### Calculated Young's modulus and Fermi velocity of crystals of space group P6/mmm

The Young's modulus and Fermi velocity of 14 crystals of space group P6/mmm are shown below. They were computed with the unnamed plane-wave code at the r2SCAN level.

```
crystal  Young's modulus (GPa)  mean Fermi velocity (×10⁵ m/s)
NaHg2                     31.8                           8.847
LaCu2                     47.0                           5.695
NaAu2                     60.3                          13.468
LiCu2                     63.7                          10.389
ThAg2                     97.6                           4.557
MgCu2                    106.3                          10.656
Hf                       172.9                           3.439
HfAl2                    178.1                           6.399
MgB2                     299.1                           8.775
LuB2                     411.6                           7.269
MoB2                     441.7                           6.636
TaB2                     512.8                           9.081
NbB2                     513.8                           8.532
VB2                      596.7                           5.106
```

Among these crystals, the Fermi velocity is highest for NaAu2 and lowest for Hf. The values are 13.468 ×10⁵ m/s and 3.439 ×10⁵ m/s. Knowing the Young's modulus of a crystal in this table says little about its Fermi velocity. The series VB2 5.106 ×10⁵ m/s, NbB2 8.532 ×10⁵ m/s, TaB2 9.081 ×10⁵ m/s shows a steady rise in the Fermi velocity down the group.